I calculated the work function, surface energy and density of states near the Fermi level of 15 films with (100) faces that contain bismuth with PBEsol. The program used was VASP 6.6.1. The results are collected in the table.

| crystal | crystal structure | film | work function (eV) | surface energy (J/m²) | DOS within 0.2 eV of the Fermi level (states/eV per atom) |
|---|---|---|---|---|---|
| Ba2Bi(100) | I4/mmm | 5.2 Å | 2.05 | 0.36 | 1.62 |
| La2Bi(100) | I4/mmm | 9.3 Å | 2.93 | 0.90 | 1.39 |
| NaYBi(100) | I4/mmm | 7.2 Å | 3.35 | 0.67 | 0.90 |
| LiLaBi2(100) | P4/nmm | 9.1 Å | 3.76 | 0.97 | 0.45 |
| SnBi(100) | I-4m2 | 15.5 Å | 4.07 | 0.35 | 0.51 |
| InAgBi(100) | Imm2 | 8.0 Å | 4.08 | 0.42 | 0.38 |
| FeBiI(100) | Pmn2_1 | 7.5 Å | 4.18 | 0.53 | 0.72 |
| NiBiP(100) | Pca2_1 | 9.0 Å | 4.19 | 0.41 | 0.45 |
| InAu3BiSb(100) | P2_1/m | 14.8 Å | 4.23 | 0.51 | 0.40 |
| GaNiIrBi(100) | Pmn2_1 | 7.8 Å | 4.28 | 1.04 | 0.58 |
| MnGaFeBi(100) | Pmn2_1 | 6.2 Å | 4.29 | 1.15 | 0.73 |
| InNi2Bi(100) | Pmn2_1 | 6.0 Å | 4.46 | 1.09 | 0.69 |
| CuAuBi(100) | P4/nmm | 6.3 Å | 4.49 | 0.86 | 0.56 |
| Ni4BiAs3(100) | Imm2 | 9.2 Å | 4.71 | 0.99 | 0.46 |
| AuBiTe4(100) | P2/m | 11.7 Å | 4.94 | 0.24 | 0.48 |

In this table, the work function and the surface energy are not clearly related. Compare InAu3BiSb(100) and GaNiIrBi(100). Their work function is almost the same, 4.23 eV and 4.28 eV. Their surface energy is not, with 0.51 J/m² for InAu3BiSb(100) and 1.04 J/m² for GaNiIrBi(100). MnGaFeBi(100) has a surface energy of 1.15 J/m². This is the highest surface energy in the table. AuBiTe4(100) has the lowest surface energy, at 0.24 J/m².